### Calculated formation energy, band gap and volume per atom of crystals that contain calcium

This table holds 9 crystals that contain calcium. Each row gives the formation energy, band gap and volume per atom, calculated with r2SCAN+D3(BJ) in the unnamed plane-wave code.

```
crystal,formation energy (eV/atom),band gap (eV),volume per atom (Å³)
CaCuAuSn2 (P2/c),-0.42,0.0,22.38
CaCuAuSn2 (P2/m),-0.42,0.0,22.40
CaCdCu2Sn4O8 (I4mm),-1.35,0.0,14.51
SrCaZrTiO6 (I-4),-3.54,3.3,12.39
Ca2AlRuO6 (Fm-3m),-2.61,0.5,10.76
Sr4CaO5 (I4/m),-3.08,3.9,16.30
Ca3Ag3Bi2P (P-6),-0.73,0.0,23.53
CaSnO3 (R-3),-2.55,3.9,13.24
BaCaAlRuO6 (F-43m),-2.57,0.6,11.52
```

Crystals with a larger volume per atom mostly have a higher formation energy as well. Ca2AlRuO6 has a volume per atom of 10.76 Å³ and a formation energy of −2.61 eV/atom. SrCaZrTiO6 has a larger volume per atom, 12.39 Å³. Its formation energy, −3.54 eV/atom, is nonetheless lower. This pair goes against the trend.

Group the crystals. Those that contain oxygen (6 of them) average 13.12 Å³ in volume per atom. The remaining ones average 22.77 Å³. The volume per atom ranges from 10.76 Å³ for Ca2AlRuO6 to 23.53 Å³ for Ca3Ag3Bi2P.